I ran PBEsol calculations in GPAW 26.7.0 for 11 crystals of space group Cmmm, and the table gives their Debye temperature, shear modulus and mean nearest-neighbour distance.

| crystal | elastic Debye temperature (K) | shear modulus (GPa) | mean nearest-neighbour distance (Å) |
|---|---|---|---|
| Al3Sn | 198.10 | 10.64 | 2.970 |
| SnPb3Se4 | 213.85 | 30.20 | 3.010 |
| Al7Ru | 429.41 | 40.12 | 2.730 |
| LuTaO4 | 440.41 | 87.10 | 2.016 |
| NbSi | 464.05 | 78.42 | 2.584 |
| Ti2AlGa | 496.31 | 72.08 | 2.783 |
| ScZrNi4Si4 | 506.28 | 78.05 | 2.379 |
| ScTaO4 | 548.37 | 95.87 | 1.997 |
| ZrGeO4 | 654.07 | 109.63 | 1.945 |
| HfSiO4 | 655.17 | 134.61 | 1.855 |
| TiSiO4 | 934.94 | 147.70 | 1.831 |

Where the mean nearest-neighbour distance is larger, the shear modulus is mostly lower. The tendency does not hold for SnPb3Se4 and Al3Sn. With 3.010 Å against 2.970 Å, SnPb3Se4 has the larger mean nearest-neighbour distance, but its shear modulus, 30.20 GPa, is higher than that of Al3Sn, 10.64 GPa.